Computed values of formation energy and volume per atom across crystals that contain tellurium

The table below lists the formation energy and volume per atom of 7 crystals that contain tellurium, calculated with PBE+D4 in CP2K 2026.2.

| crystal | structure | formation energy (eV/atom) | volume per atom (Å³) |
|---|---|---|---|
| As2Te2Se | C2/m | 0.01 | 26.05 |
| AlGa2Tl3TeSe5 | Cm | -0.37 | 28.42 |
| CdTe | P6_3/mmc | -0.23 | 33.91 |
| As2Te2S | R3m | -0.05 | 24.18 |
| CdTe5 | Pmna | 0.08 | 31.69 |
| AgBiTeO | P4/nmm | -0.63 | 21.13 |
| BiSbTe3 | R3m | -0.17 | 32.96 |

In this table, the volume per atom shows no clear dependence on the formation energy. Of the crystals in the table, CdTe has the largest volume per atom at 33.91 Å³, and AgBiTeO the smallest at 21.13 Å³.